**Calculated net spin moments per atom outside the frozen 4f shells for crystals of space group C2/m**

The table below covers 16 crystals of space group C2/m. Its columns give the net spin moments per atom outside the frozen 4f shells. None of these values was measured. They come from r2SCAN calculations in VASP. The structures used here come from an earlier relaxation with PBE+U. Mean atomic mass comes straight from the chemical formula, not from the calculations.

```
crystal,mean atomic mass (u),"net moment per atom, without frozen 4f (μB)"
NdV4Mn3O12,35.24,0.20
Li2Pr2Cr3O10,35.98,0.35
SmV4Ni3O12,36.11,0.05
SmV4Cu3O12,36.84,0.06
Sr4NdMn5O15,40.38,0.64
Sr2NdV3O8,42.88,0.42
CaNdCrO4,42.90,0.00
TbFeGe2O7,42.91,0.00
ErFeGe2O7,43.67,0.00
TmFeGe2O7,43.82,0.00
BaPr2Mn3O9,48.53,0.73
Dy2Mn3Sb3O14,49.05,0.64
Ho2Mn3Sb3O14,49.27,0.64
Er2Mn3Sb3O14,49.48,0.18
BaTb2Mn2O7,56.42,0.67
La2Tm2NiO7,65.53,0.00
```

Among the crystals that contain manganese, 7 in all, the mean net spin moment per atom outside the frozen 4f shells is 0.53 μB. Among the others it is 0.10 μB. Knowing the net spin moment per atom outside the frozen 4f shells of a crystal in this table does not tell you much about its mean atomic mass.

A calculated crystal is not always a real one. Calculations of this kind do not show whether all of these can be made, and some exist only on paper.